## Volume per atom and minimum direct gap of selected crystals that contain scandium

Using SIESTA at the BLYP level, the volume per atom and minimum direct gap were obtained for 15 crystals that contain scandium. They are listed below.

```
crystal       structure  volume per atom (Å³)  minimum direct gap (eV)
ScGaN2             P3m1                  13.8                    2.017
ScN         zinc blende                  15.1                    2.502
Sc4AlN5            R-3m                  11.3                    1.451
ScAlN2             R-3m                  10.4                    2.672
Ba2ScNbO6         Fm-3m                  14.8                    2.559
Rb3ScCl6          Fm-3m                  35.3                    3.930
Cs3ScCl6          Fm-3m                  38.6                    3.971
ScInN2               Cm                  12.9                    1.377
LiScO2         I4_1/amd                  10.8                    3.987
ScTaPd2Sn2          R3m                  22.0                    1.040
ScGa2BiO6            R3                  12.6                    2.736
ScAl3C3        P6_3/mmc                  12.2                    1.573
ScTaO4             P2/c                  12.2                    3.864
ScTaPd2Pb2          R3m                  23.2                    0.895
Sc2BN3           P6_3mc                  12.4                    2.199
```

The extremes of minimum direct gap are LiScO2 with 3.987 eV and ScTaPd2Pb2 with 0.895 eV. No clear link between the volume per atom and the minimum direct gap can be seen here. The volume per atom hardly differs between ScTaO4 and Sc2BN3 (12.2 Å³, 12.4 Å³), while the minimum direct gap does: 3.864 eV against 2.199 eV.

These results say nothing about whether every crystal listed can actually be made. Some of them exist only on paper.